The table below lists the work function and density of states near the Fermi level of 9 films with (10-10) faces, all calculated with LDA in GPAW. The calculations start from structures that had already been relaxed with r2SCAN.

```
crystal         crystal structure    film  work function (eV)  DOS within 0.2 eV of the Fermi level (states/eV per atom)
WB2(10-10)               P6_3/mmc  10.1 Å                4.71                                                        0.2
AlP(10-10)              NiAs type  15.5 Å                5.77                                                        0.2
RhB(10-10)              NiAs type   8.7 Å                4.67                                                        0.2
AlInAs2(10-10)              P-3m1  13.3 Å                5.14                                                        0.4
NbN(10-10)              NiAs type  12.8 Å                3.85                                                        0.5
NiAs(10-10)             NiAs type  15.6 Å                5.11                                                        0.6
ZrHfC2(10-10)                R-3m   4.7 Å                4.14                                                        0.9
Hf(10-10)                     hcp  21.9 Å                4.12                                                        1.1
Y(10-10)                      hcp   9.3 Å                3.42                                                        2.1
```

The density of states near the Fermi level and the work function mostly move in opposite directions here. The tendency does not hold everywhere. Compare AlInAs2(10-10) and WB2(10-10): the density of states near the Fermi level is 0.4 states/eV per atom for AlInAs2(10-10) and 0.2 states/eV per atom for WB2(10-10), while the work function is 5.14 eV for AlInAs2(10-10) and 4.71 eV for WB2(10-10), so the work function of AlInAs2(10-10) is larger. The tendency does not hold for NiAs(10-10) and RhB(10-10) either. The density of states near the Fermi level is higher for NiAs(10-10) (0.6 states/eV per atom) than for RhB(10-10) (0.2 states/eV per atom), but the work function of NiAs(10-10) is larger, 5.11 eV as opposed to 4.67 eV.